# Comparing volume per atom and maximum atomic spin moment in crystals that contain oxygen

Using VASP with PBE+U, the volume per atom and maximum atomic spin moment were calculated for 8 crystals that contain oxygen. The table below shows what came out. The mean atomic mass in the table comes from the formula of each crystal, not from the calculations.

```
crystal     structure  volume per atom (Å³)  max. spin moment of an atom (μB)  mean atomic mass (u)
BaLa2CoO5      P4/mbm                 15.68                              2.61                  61.6
Ba3Co2MoO9   P6_3/mmc                 12.92                              0.00                  51.3
Rb3K2Mn3O6      I-42d                 20.61                              4.43                  42.5
VFe2O5           Cmcm                 11.68                              4.29                  30.3
Mg2NbFeO6      P2_1/m                 10.71                              4.29                  29.3
CaV3NiO8         R-3m                 13.28                              1.77                  29.2
Mn2AlO5          Cmcm                 10.90                              3.66                  27.1
VGeCO5           P3_1                 10.46                              2.72                  26.9
```

As a rule, crystals with a larger volume per atom also have a higher mean atomic mass, though the rule does not hold in every case. CaV3NiO8 does not follow this pattern. Its volume per atom of 13.28 Å³ is larger than the 11.68 Å³ of VFe2O5, yet its mean atomic mass, 29.2 u, is lower than that of VFe2O5 (30.3 u). Among these crystals, the volume per atom is largest for Rb3K2Mn3O6, where it reaches 20.61 Å³. It is smallest for VGeCO5, at 10.46 Å³.